Densities of states near the Fermi level of crystals of three elements

Consider the 6 crystals of three elements in the table below, whose densities of states near the Fermi level have been obtained from AM05 calculations run in Quantum ESPRESSO. We start from structures that had already been relaxed with rev-vdW-DF2. The mean atomic mass is fixed by the formula, so it is not among the calculated results.

```
crystal          mean atomic mass (u)  DOS within 0.2 eV of the Fermi level (states/eV per atom)
WSnTe4 (P-6m2)                  135.5                                                       0.39
ZnFeO2 (P4/mmm)                  38.3                                                       0.47
CdPbSe2 (P4mm)                  119.4                                                       0.17
CdSnSe2 (P4mm)                   97.3                                                       0.22
ReSnTe4 (P-6m2)                 135.9                                                       0.73
ZnCuO2 (P4mm)                    40.2                                                       0.23
```

- Of all the crystals in the table, ReSnTe4 has the highest density of states near the Fermi level, 0.73 states/eV per atom, and CdPbSe2 the lowest, 0.17 states/eV per atom.
- If we compare the mean atomic mass with the density of states near the Fermi level, no clear pattern emerges from these crystals.
- The crystals WSnTe4 and ReSnTe4 have nearly the same mean atomic mass, 135.5 u and 135.9 u, yet their density of states near the Fermi level differs clearly: 0.39 states/eV per atom against 0.73 states/eV per atom.